Volume per atom, transverse speed of sound and longitudinal speed of sound of crystals that contain niobium

Here are 9 crystals that contain niobium together with their volume per atom, transverse speed of sound and longitudinal speed of sound. These values are calculated, not measured: the method is RPBE, and the program is SIESTA 5.4.2.

```
crystal             volume per atom (Å³)  transverse speed of sound (km/s)  longitudinal speed of sound (km/s)
Na2TaNbO6 (P4/mmm)                  12.8                              4.43                                7.74
HfNbC2 (P4/mmm)                     12.1                              4.34                                7.14
TaNbC2 (P4/mmm)                     11.4                              4.24                                7.23
Ba2NbAlO6 (Fm-3m)                   13.3                              3.86                                6.62
Cs2TaNbO6 (P4/mmm)                  14.5                              3.86                                6.37
TiNbCl6 (Fm-3m)                     28.7                              3.17                                5.72
HfNbCl6 (Fm-3m)                     30.3                              2.76                                5.08
TaNbAg2O6 (R3)                      13.0                              2.08                                4.66
NbGe2Sn (P-4m2)                     29.5                              1.12                                3.44
```

Reading down the volume per atom column, HfNbCl6 has the largest value at 30.3 Å³, and TaNbC2 has the smallest at 11.4 Å³. As a rule, a higher longitudinal speed of sound tends to come with a smaller volume per atom in this table, though not in every case. A departure from this is found for Cs2TaNbO6 and TaNbAg2O6. Although the longitudinal speed of sound of Cs2TaNbO6 is higher (6.37 km/s versus 4.66 km/s), its volume per atom is larger (14.5 Å³ versus 13.0 Å³). Among the crystals, 4 contain tantalum. Their volume per atom averages 12.9 Å³, and that of the other crystals averages 22.8 Å³.